Computed Poisson's ratio, minimum optical phonon frequency, Debye temperature and maximum zone-centre phonon frequency without LO shift for crystals of space group Imm2 that contain sulfur

Runs in LAMMPS with Stillinger-Weber gave the Poisson's ratio, minimum optical phonon frequency, Debye temperature and maximum zone-centre phonon frequency without LO shift of the 14 crystals of space group Imm2 that contain sulfur listed in the table.

```
crystal     Poisson's ratio  min. optical phonon at Γ (cm⁻¹)  elastic Debye temperature (K)  max. phonon at Γ, no LO shift (cm⁻¹)
Hg5Te2Se2S           0.3476                             32.2                          155.0                                329.91
Hg5TeSe3S            0.3449                             33.7                          161.6                                333.16
Hg5SeS4              0.3414                             43.3                          194.3                                346.47
Hg7SeS6              0.3413                             32.7                          196.6                                347.12
Hg7Se6S              0.3381                             28.6                          170.5                                332.74
Zn2CdHg2S5           0.3299                             53.9                          257.2                                448.31
CdHg2Te2S            0.3275                             48.0                          170.5                                343.87
CdHg4S5              0.3212                             50.1                          222.6                                360.23
Cd2HgTe2S            0.3090                             56.4                          192.4                                342.56
Cd2HgSe2S            0.2805                             70.0                          237.2                                353.13
Cd5Te2Se2S           0.2733                             46.9                          230.3                                361.10
Cd3TeSeS             0.2674                             74.2                          241.6                                363.34
Cd2HgS3              0.2658                             85.8                          279.5                                373.85
ZnCd4Se2S3           0.2645                             67.6                          293.9                                423.69
```

The Debye temperature was highest for ZnCd4Se2S3 (293.9 K) and lowest for Hg5Te2Se2S (155.0 K). In most cases, a crystal with a higher Debye temperature also showed a higher maximum zone-centre phonon frequency without LO shift. Against this tendency, the maximum zone-centre phonon frequency without LO shift of Hg7Se6S (332.74 cm⁻¹) was lower than that of Hg5TeSe3S (333.16 cm⁻¹), even though Hg7Se6S had the higher Debye temperature (170.5 K against 161.6 K). Averaged over the 9 crystals that contain cadmium, the Debye temperature was 236.1 K, against 175.6 K for the rest.